## Mean nearest-neighbour distance and density of crystals of space group Fmm2 that contain phosphorus: calculated values

I calculated the mean nearest-neighbour distance and density of 8 crystals of space group Fmm2 that contain phosphorus with GFN1-xTB, using tblite, and the values are collected below. The mean atomic mass is not a calculated result but follows from the formula.

```json
[
  {"crystal": "BP", "mean nearest-neighbour distance (Å)": 1.861, "mean atomic mass (u)": 20.9, "density (g/cm³)": 2.2},
  {"crystal": "Al2Ga2AsP3", "mean nearest-neighbour distance (Å)": 2.403, "mean atomic mass (u)": 45.2, "density (g/cm³)": 3.4},
  {"crystal": "Al3InAs2P2", "mean nearest-neighbour distance (Å)": 2.402, "mean atomic mass (u)": 50.9, "density (g/cm³)": 3.8},
  {"crystal": "AlGaIn2P4", "mean nearest-neighbour distance (Å)": 2.426, "mean atomic mass (u)": 56.3, "density (g/cm³)": 3.9},
  {"crystal": "Al2In2AsP3", "mean nearest-neighbour distance (Å)": 2.428, "mean atomic mass (u)": 56.4, "density (g/cm³)": 4.0},
  {"crystal": "Al2Ga5InSb2P6", "mean nearest-neighbour distance (Å)": 2.451, "mean atomic mass (u)": 59.2, "density (g/cm³)": 4.1},
  {"crystal": "Al2Ga2As3P", "mean nearest-neighbour distance (Å)": 2.407, "mean atomic mass (u)": 56.1, "density (g/cm³)": 4.1},
  {"crystal": "In8AsP7", "mean nearest-neighbour distance (Å)": 2.586, "mean atomic mass (u)": 75.6, "density (g/cm³)": 4.7}
]
```

The mean atomic mass and the mean nearest-neighbour distance tend to go together: a higher mean atomic mass mostly comes with a larger mean nearest-neighbour distance. This does not hold for Al3InAs2P2 and Al2Ga2AsP3. With 50.9 u against 45.2 u, Al3InAs2P2 has the higher mean atomic mass, yet its mean nearest-neighbour distance is smaller: 2.402 Å against 2.403 Å.

The calculations say nothing about whether each of these crystals can actually be made. Some are known only on paper.